## Worked example: distance to the site's neighbours and change in volume per atom of point defects in crystals that contain sulfur

For this exercise we calculated the distance to the site's neighbours and change in volume per atom of 18 point defects in crystals that contain sulfur with MACE-MPA-0+D3(BJ), using MACE, and collected the results in the table.

| crystal | crystal structure | defect | mean distance to neighbours (Å) | change in volume (%) |
|---|---|---|---|---|
| Cd3SeS2 | C2 | Te-doped, cell of 24 atoms | 3.141 | 2.735 |
| SnSeS | P-3m1 | Bi-doped, −0.8% biaxial strain in the (0001) plane, cell of 24 atoms | 3.009 | 0.758 |
| Ga4Te2SeS | P3m1 | 25% Sn | 2.939 | 0.079 |
| NaYS2 | R-3m | 14.3% Cd | 2.782 | -1.965 |
| ZrS2 | CdI2 type | As-doped, cell of 27 atoms | 2.747 | 0.656 |
| Mo2TeSeS2 | P3m1 | Sb-doped, cell of 24 atoms | 2.734 | 0.386 |
| SnSbPS6 | R3 | In-doped, cell of 36 atoms | 2.672 | -0.504 |
| Ga2In6Se5S3 | P3m1 | 5.56% Pb | 2.660 | 0.154 |
| Mo2SeS3 | Pmn2_1 | 25% Sb | 2.650 | 5.922 |
| Ga4Se3S | P3m1 | 4.17% Hg | 2.643 | 1.063 |
| Sn2Se3S | P-3m1 | 8.33% Nb | 2.626 | -0.522 |
| Ga2In2Se3S | P3m1 | 25% Cd | 2.615 | 1.459 |
| WMo3Se3S5 | Pm | Cl-doped, cell of 24 atoms | 2.525 | 1.624 |
| Zn2SeS | P3m1 | 25% Li | 2.442 | 1.326 |
| WMoSe2S2 | P-6m2 | Re-doped, cell of 24 atoms | 2.394 | 0.745 |
| GaInS3 | R32 | Si-doped, cell of 30 atoms | 2.363 | -0.760 |
| Zn6TeSe3S2 | Pm | P-doped, cell of 24 atoms | 2.306 | -0.846 |
| CuH2SO5 | P-1 | 10% N | 1.511 | -0.319 |

We looked for a link between the distance to the site's neighbours and the change in volume per atom in this table and found none that is clear. Of the crystals in the table, Te-doped Cd3SeS2 has the largest distance to the site's neighbours, 3.141 Å, and CuH2SO5 with 10% N has the smallest, 1.511 Å. Mo2SeS3 with 25% Sb (2.650 Å) and Ga2In2Se3S with 25% Cd (2.615 Å) are close in distance to the site's neighbours, yet they stand well apart in change in volume per atom, at 5.922 % and 1.459 %.